The table below lists the transverse speed of sound and shear modulus of 13 crystals of space group Pmm2, calculated with PBEsol in VASP.

\begin{tabular}{lrr}
\hline
crystal & transverse speed of sound (km/s) & shear modulus (GPa) \\
\hline
CdHgTeSe & 1.43 & 14.0 \\
AlIn3Sb4 & 2.03 & 22.1 \\
Al2Ga2BiSb3 & 2.21 & 26.2 \\
ZnAg6Sn & 1.65 & 27.6 \\
AlIn3As4 & 2.37 & 29.3 \\
YCuTeO & 2.25 & 30.7 \\
AlIn3P4 & 2.87 & 35.1 \\
AlGaPN & 4.06 & 64.3 \\
BaSn2PbO6 & 3.20 & 82.6 \\
AgPtMo2 & 2.72 & 99.8 \\
CuRu3 & 3.19 & 119.4 \\
TaMoN2 & 4.06 & 202.3 \\
TiWN2 & 4.84 & 260.6 \\
\hline
\end{tabular}

As a rule, though not in every case, the shear modulus is higher where the transverse speed of sound is higher. AlGaPN and CuRu3 go against this tendency. AlGaPN has the higher transverse speed of sound (4.06 km/s against 3.19 km/s), yet its shear modulus is lower (64.3 GPa against 119.4 GPa).